**Computed mean nearest-neighbour distance and work function of films with (001) faces**

For 9 films with (001) faces, the table reports the mean nearest-neighbour distance and work function. These are calculated values: GPAW was used with PBEsol throughout.

```
crystal         crystal structure                     film  mean nearest-neighbour distance (Å)  work function (eV)
NaTl(001)                   Fd-3m                    7.5 Å                                 3.25                 3.1
CaLaBi4(001)                    –   9 Å, La at the surface                                 3.13                 3.6
InTe(001)               rock salt                   18.5 Å                                 3.04                 4.3
CaAg(001)                    Cmcm                   13.7 Å                                 2.95                 3.1
Ga2SnSb3(001)                   –   9 Å, Ga at the surface                                 2.86                 4.6
YAs(001)                        –   12 Å, Y at the surface                                 2.84                 4.1
Ba3Ca2Si5(001)                  –  10 Å, Ca at the surface                                 2.82                 3.5
Ba2Ca3Si5(001)                  –  10 Å, Ba at the surface                                 2.74                 2.2
Al2Cu3(001)                  C2/m                   10.3 Å                                 2.45                 4.5
```

Of all crystals in the table, Ga2SnSb3(001) has the largest work function (4.6 eV) and Ba2Ca3Si5(001) the smallest (2.2 eV). Comparing the work function with the mean nearest-neighbour distance across the table, no clear pattern appears. If the table is split into the 4 crystals that contain calcium and the rest, the mean work function is 3.1 eV for the first group and 4.1 eV for the second.